**Point defects in crystals that contain sulfur: distance to the site's neighbours and change in volume per atom**

The table lists the distance to the site's neighbours and change in volume per atom of 9 point defects in crystals that contain sulfur. All values were calculated with PET-OMAD-S in UPET.

| crystal | crystal structure | defect | mean distance to neighbours (Å) | change in volume (%) |
|---|---|---|---|---|
| Cu2S3O12 | R-3 | Zn-doped, cell of 34 atoms | 2.064 | 0.3 |
| CuSbS2 | Pnma | Ga-doped, cell of 32 atoms | 2.212 | 0.2 |
| CdZnS2 | P-4m2 | Au-doped, cell of 32 atoms | 2.445 | -0.9 |
| CuInS2 | I-42d | 25% Cd | 2.528 | 5.7 |
| Zn2HgS3 | P3m1 | Se-doped, cell of 36 atoms | 2.550 | 0.7 |
| TaInSe2S2 | P2_1/c | 25% As | 2.564 | 2.2 |
| TiS2 | I4_1/amd | Bi-doped, cell of 24 atoms | 2.689 | 6.6 |
| PbS | rock salt | 6.25% Mg | 2.739 | -1.9 |
| Sr4Te3S | Pm-3m | K-doped, cell of 32 atoms | 3.296 | 0.5 |

Bi-doped TiS2 has the largest change in volume per atom in the table, 6.6 %. PbS with 6.25% Mg has the smallest change in volume per atom, -1.9 %. Knowing the change in volume per atom of a crystal here does not help predict its distance to the site's neighbours.